Elemental crystals: product of resistivity and mean free path and Drude plasma energy

We list below the product of resistivity and mean free path and Drude plasma energy of 13 elemental crystals. None of these numbers is measured: all come from r2SCAN calculations run in VASP 6.6.1. The crystal structures used here had been relaxed beforehand with PBE.

| crystal | resistivity × mean free path (×10⁻¹⁶ Ω m²) | Drude plasma energy (eV) |
|---|---|---|
| Rh (fcc) | 3.3 | 10.08 |
| Ru (fcc) | 3.6 | 10.57 |
| Pt (fcc) | 3.7 | 8.63 |
| Ir (fcc) | 3.8 | 10.60 |
| Ni (fcc) | 4.6 | 7.58 |
| Mo (bcc) | 6.3 | 8.59 |
| In (I4/mmm) | 7.4 | 10.44 |
| Au (bcc) | 8.5 | 9.23 |
| Au (fcc) | 8.6 | 9.03 |
| Ag (fcc) | 8.6 | 9.22 |
| W (bcc) | 9.2 | 7.34 |
| Li (bcc) | 9.4 | 7.03 |
| Rb (bcc) | 25.6 | 3.88 |

The product of resistivity and mean free path and the Drude plasma energy tend to move in opposite directions: crystals with a larger product of resistivity and mean free path usually have a lower Drude plasma energy. One exception: In has a larger product of resistivity and mean free path than Pt (7.4 ×10⁻¹⁶ Ω m² against 3.7 ×10⁻¹⁶ Ω m²), while its Drude plasma energy is higher (10.44 eV against 8.63 eV). Compare also Ag with Ni: with 8.6 ×10⁻¹⁶ Ω m² against 4.6 ×10⁻¹⁶ Ω m², the product of resistivity and mean free path of Ag is larger, and still the Drude plasma energy of Ag is higher, at 9.22 eV against 7.58 eV for Ni. The Drude plasma energy is highest for Ir, at 10.60 eV, and lowest for Rb, at 3.88 eV.